Crystals of space group C2 that contain selenium compared by formation energy, density, band gap and mean nearest-neighbour distance

We calculated the formation energy, density, band gap and mean nearest-neighbour distance of 11 crystals of space group C2 that contain selenium with PBE+D3(BJ). The calculations used VASP 6.6.1. The table gives the results.

\begin{tabular}{lrrrr}
\hline
crystal & formation energy (eV/atom) & density (g/cm³) & band gap (eV) & mean nearest-neighbour distance (Å) \\
\hline
ZrTa2PtSe8 & -0.732 & 8.125 & 0.000 & 2.5623 \\
NaSbP2Se6 & -0.314 & 4.351 & 1.141 & 2.3460 \\
ZnHg2Se3 & -0.283 & 8.012 & 0.713 & 2.5098 \\
NiPSeS2 & -0.263 & 4.156 & 0.000 & 2.1552 \\
GeSnSe4 & -0.241 & 5.901 & 0.000 & 2.6290 \\
CdCu2SnSe4 & -0.214 & 6.953 & 0.000 & 2.5658 \\
TaAgP2Se6 & -0.171 & 5.906 & 0.000 & 2.3487 \\
AgSbP2Se6 & -0.120 & 5.085 & 0.881 & 2.3302 \\
CuSbP2Se6 & -0.100 & 5.038 & 0.676 & 2.3058 \\
SeS5 & -0.061 & 2.774 & 1.563 & 2.1045 \\
Te5Se & 0.001 & 6.452 & 0.000 & 2.7963 \\
\hline
\end{tabular}

For density, ZrTa2PtSe8 stands at the top with 8.125 g/cm³. SeS5 stands at the bottom with 2.774 g/cm³. Mean nearest-neighbour distance and density mostly rise together. A larger mean nearest-neighbour distance usually comes with a higher density. GeSnSe4 and ZnHg2Se3 go against this trend. The mean nearest-neighbour distance of GeSnSe4 is larger (2.6290 Å against 2.5098 Å). Yet its density is lower: 5.901 g/cm³ against 8.012 g/cm³. The 5 crystals that contain phosphorus have a mean density of 4.907 g/cm³. The others have a mean of 6.370 g/cm³.